## Computed volume per atom and elastic constant C11 for a set of crystals that contain magnesium

The table lists the volume per atom and elastic constant C11 of 19 crystals that contain magnesium, which I calculated with HSE06 in the unnamed plane-wave code.

| crystal | structure | volume per atom (Å³) | C11 (GPa) |
|---|---|---|---|
| Y3MgO | Pm-3m | 22.57 | 129 |
| Y3Mg2Al | P-3m1 | 25.94 | 116 |
| MgSc3O | Pm-3m | 17.93 | 163 |
| MgZn3C4N8 | R-3m | 10.80 | 150 |
| MgCdTe2 | P-4m2 | 34.53 | 61 |
| BaMgAl3 | I-4m2 | 25.05 | 83 |
| Mg2Sc6C | Fm-3m | 21.90 | 92 |
| MgCdSe2 | P-4m2 | 27.64 | 78 |
| Mg2Cd3S5 | I-4m2 | 24.32 | 92 |
| Mg2Cd3Se5 | I-4m2 | 27.91 | 78 |
| Lu3MgO | Pm-3m | 21.06 | 133 |
| Ca3MgC4N8 | R-3m | 13.60 | 112 |
| MgTiN2 | P3m1 | 10.78 | 318 |
| Mg2Sc6O | Fm-3m | 20.96 | 103 |
| Mg2Sc6N | Fm-3m | 21.19 | 108 |
| MgS | wurtzite | 22.69 | 90 |
| Y3Mg2Zn | P-3m1 | 26.12 | 103 |
| BaMgSi3 | I-4m2 | 22.27 | 70 |
| Mg2GaAgSe4 | I-42m | 25.76 | 68 |

Most crystals with a larger volume per atom have a lower elastic constant C11. Compared with BaMgSi3, Y3Mg2Zn has a larger volume per atom (26.12 Å³ against 22.27 Å³) and still an elastic constant C11 that is higher (103 GPa against 70 GPa). With a volume per atom of 10.80 Å³ for MgZn3C4N8 and 10.78 Å³ for MgTiN2, the two are close, yet the elastic constant C11 differs clearly: 150 GPa against 318 GPa. At the top of the range in volume per atom is MgCdTe2 with 34.53 Å³, at the bottom MgTiN2 with 10.78 Å³. The mean volume per atom is 14.09 Å³ for the 4 crystals that contain nitrogen and 24.44 Å³ for the remaining ones. Some of these crystals exist only on paper, and calculations like these do not tell whether all of them can be made.